# Calculated band gap, ionisation energy and electron affinity of films with (010) faces

For 10 films with (010) faces, we calculated the band gap, ionisation energy and electron affinity with r2SCAN+D3(BJ), using the unnamed code. The results are collected in the table below. Prior to these calculations, the structures were relaxed with PBEsol.

```
crystal             crystal structure    film  band gap (eV)  ionisation energy (eV)  electron affinity (eV)
CdSbS2Br(010)                    C2/m   3.9 Å           2.86                    6.49                   3.629
MgZnCdO3(010)                      Cm   5.0 Å           1.91                    5.70                   3.798
RbTlTe(010)                      Pnma   5.1 Å           1.79                    2.92                   1.129
CaZrS3(010)                      Pnma   7.4 Å           1.65                    5.66                   4.011
Sc3AlN4(010)                     C2/m   6.2 Å           1.38                    3.59                   2.207
GaInN2(010)                        Cm   6.7 Å           1.19                    5.67                   4.476
AlGaIn2As3P(010)                   Cm  10.3 Å           1.17                    5.34                   4.171
AlGa2In3As3P3(010)                 Cm   6.1 Å           0.67                    5.44                   4.766
NbVO4(010)                     P2_1/c   4.7 Å           0.59                    5.46                   4.869
GeSn2N4(010)                   P2_1/m   8.3 Å           0.40                    5.89                   5.484
```

Of all entries, CdSbS2Br(010) shows the largest band gap and GeSn2N4(010) the smallest, at 2.86 eV and 0.40 eV respectively. The band gap and the electron affinity broadly move in opposite directions: a larger band gap usually goes with a smaller electron affinity. Compared with RbTlTe(010), CdSbS2Br(010) has a larger band gap (2.86 eV versus 1.79 eV) but an electron affinity that is larger (3.629 eV versus 1.129 eV), contrary to the general tendency.